**Point defects in crystals that contain titanium: change in volume per atom, substitution energy and distance to the site's neighbours**

Using MACE-MPA-0 as implemented in MACE, the change in volume per atom, substitution energy and distance to the site's neighbours were calculated for 10 point defects in crystals that contain titanium. The results are shown below.

```
crystal    crystal structure                      defect  change in volume (%)  substitution energy (eV)  mean distance to neighbours (Å)
Zr2Ti3                    Cm  Ta-doped, cell of 30 atoms                   0.1                     0.215                           2.9920
TiAl3                 I4/mmm  Ta-doped, cell of 32 atoms                  -0.1                     0.539                           2.8095
TiPt3             Cu3Au type  Ag-doped, cell of 32 atoms                   0.3                     1.554                           2.8042
TiAlRu2              Heusler  Ag-doped, cell of 32 atoms                   0.5                     1.025                           2.7232
Zr2HfTiN4               P2/m  Mo-doped, cell of 32 atoms                  -1.0                     2.604                           2.2812
HfTi5N6                 C2/m   O-doped, cell of 24 atoms                   0.6                    -1.643                           2.2528
Ti3NbCN3                 R3m  Mo-doped, cell of 32 atoms                   0.3                     2.938                           2.1730
TiHgN2                  P3m1   C-doped, cell of 36 atoms                  -0.1                     2.499                           2.0944
Sr2TiTaO6             P4/mmm  Sn-doped, cell of 40 atoms                   1.4                     5.218                           2.0515
MgTiB2O6                 R-3  Al-doped, cell of 40 atoms                  -0.3                     1.216                           1.9523
```

The largest change in volume per atom in the table is that of Sn-doped Sr2TiTaO6, at 1.4 %. At the other end stands Mo-doped Zr2HfTiN4, with -1.0 %. In this table, the change in volume per atom and the distance to the site's neighbours show no clear relation. Each defect is neutral, and its energy is taken relative to the pure elements with which atoms are exchanged.